Calculated Poisson's ratio and band gap for crystals that contain gallium

The table lists the Poisson's ratio and band gap of 12 crystals that contain gallium, all calculated with r2SCAN in the unnamed plane-wave code.

```
crystal    structure  Poisson's ratio  band gap (eV)
GaInAg2S4        I-4             0.38           1.17
MnGaNiRh        Pmmm             0.34           0.00
YScGa2O6          R3             0.32           4.25
YGaO3         P6_3cm             0.30           3.67
AlGa3O6           R3             0.29           4.20
YGaO3            R3c             0.28           4.67
AlGaAsN       P222_1             0.27           0.00
AlGaIn2P4         Cm             0.27           1.66
Ga3InP4         P3m1             0.25           1.26
AlGaSbP         Pmm2             0.25           0.58
Ga2SbP        Pmc2_1             0.23           0.52
Ga3AsP2         Imm2             0.23           1.75
```

Averaged over the 4 crystals that contain oxygen, the band gap is 4.20 eV, against 0.87 eV for the others. Between Poisson's ratio and band gap the table reveals no consistent trend.